### Effective electron mass and minimum direct gap of crystals of space group P3m1

What follows are the calculated effective electron mass and minimum direct gap of 14 crystals of space group P3m1. The method was LDA, and the program was FLEUR. Before these calculations, the structures had already been relaxed with PBE+D3(BJ).

| crystal | electron mass (mₑ) | minimum direct gap (eV) |
|---|---|---|
| In4SeS3 | 0.09 | 0.42 |
| GaIn3Se2S2 | 0.11 | 0.37 |
| Ga3InSe2S2 | 0.11 | 0.70 |
| GaInS2 | 0.14 | 0.71 |
| LaAlTe3 | 0.17 | 0.46 |
| NaInCl4 | 0.24 | 0.45 |
| SiSeS | 0.31 | 1.34 |
| YAlO3 | 0.38 | 2.98 |
| LaInTe3 | 0.44 | 0.65 |
| CdPbI4 | 0.49 | 2.01 |
| ZrSeS | 0.49 | 1.12 |
| Mo2SeS3 | 0.55 | 1.33 |
| ZrPI | 0.67 | 1.60 |
| LaScTe3 | 1.77 | 0.98 |

Look down the table, and a pattern appears. A larger minimum direct gap generally goes with a larger effective electron mass. YAlO3 and LaScTe3 go against this tendency. YAlO3 has the larger minimum direct gap, 2.98 eV against 0.98 eV. Yet its effective electron mass is smaller, 0.38 mₑ against 1.77 mₑ.

One more pair runs against the pattern, Ga3InSe2S2 and NaInCl4. Of the two, Ga3InSe2S2 has the larger minimum direct gap, 0.70 eV against 0.45 eV. Its effective electron mass is still smaller, at 0.11 mₑ compared with 0.24 mₑ for NaInCl4. The effective electron mass is largest for LaScTe3 (1.77 mₑ) and smallest for In4SeS3 (0.09 mₑ). The mean effective electron mass comes to 0.79 mₑ for the 3 crystals that contain lanthanum. It comes to 0.33 mₑ for all the others.